Computed density, minimum direct gap and formation energy across crystals of space group C2/m

For 9 crystals of space group C2/m, density, minimum direct gap and formation energy were computed with VASP at the PBE level and are collected below. Mean atomic masses follow directly from the chemical formulae and were not computed.

| crystal | density (g/cm³) | minimum direct gap (eV) | formation energy (eV/atom) | mean atomic mass (u) |
|---|---|---|---|---|
| Pb8Te7Se | 7.86 | 0.77 | -0.429 | 164.4 |
| InCu7O4 | 5.83 | 0.68 | -0.433 | 52.0 |
| Hf2SiGeO8 | 7.48 | 1.55 | -2.715 | 48.8 |
| HfTi2SiO8 | 5.71 | 1.82 | -2.999 | 35.9 |
| ZrHfTi2O8 | 5.80 | 2.11 | -3.226 | 41.1 |
| LaScCu2O4 | 4.97 | 2.43 | -2.312 | 46.9 |
| ScIn7N8 | 7.75 | 0.26 | 0.044 | 60.0 |
| Sc4GaInN6 | 5.39 | 1.05 | -1.183 | 37.4 |
| Sn3Pb4Te7 | 7.18 | 0.37 | -0.357 | 148.4 |

Crystals with a larger minimum direct gap tend to have a lower formation energy. Compared with HfTi2SiO8, LaScCu2O4 has a larger minimum direct gap (2.43 eV versus 1.82 eV) and yet a higher formation energy (-2.312 eV/atom versus -2.999 eV/atom).